# Maximum atomic spin moment and density of states near the Fermi level of point defects in crystals that contain iron

We ran PBEsol calculations in GPAW for 10 point defects in crystals that contain iron. The table shows the resulting maximum atomic spin moment and density of states near the Fermi level. All crystal structures had been relaxed with r2SCAN before these calculations.

| crystal | crystal structure | defect | max. spin moment of an atom (μB) | DOS within 0.4 eV of the Fermi level (states/eV per atom) |
|---|---|---|---|---|
| FeCo | CsCl type | Be-doped, cell of 32 atoms | 2.65 | 0.95 |
| Fe11Si5 | Pm-3m | 20% Sb | 2.65 | 0.93 |
| Fe2B | I4/mcm | C-doped, cell of 24 atoms | 1.89 | 0.84 |
| AlFe3 | Fm-3m | Ge-doped, cell of 32 atoms | 2.38 | 1.01 |
| GaFe3 | Cu3Au type | Sn-doped, cell of 32 atoms | 2.28 | 0.65 |
| Fe3Ge | Cu3Au type | Ga-doped, cell of 32 atoms | 2.17 | 0.93 |
| FeCo2Ge | Heusler | Sn-doped, cell of 32 atoms | 2.70 | 1.16 |
| Fe5SiB2 | I4/mcm | Al-doped, cell of 32 atoms | 2.08 | 0.90 |
| Fe | bcc | Li-doped, cell of 32 atoms | 2.33 | 1.01 |
| Sr2FeClO3 | P4/nmm | 16.7% N | 3.45 | 0.38 |

There is no clear trend between maximum atomic spin moment and density of states near the Fermi level among these crystals.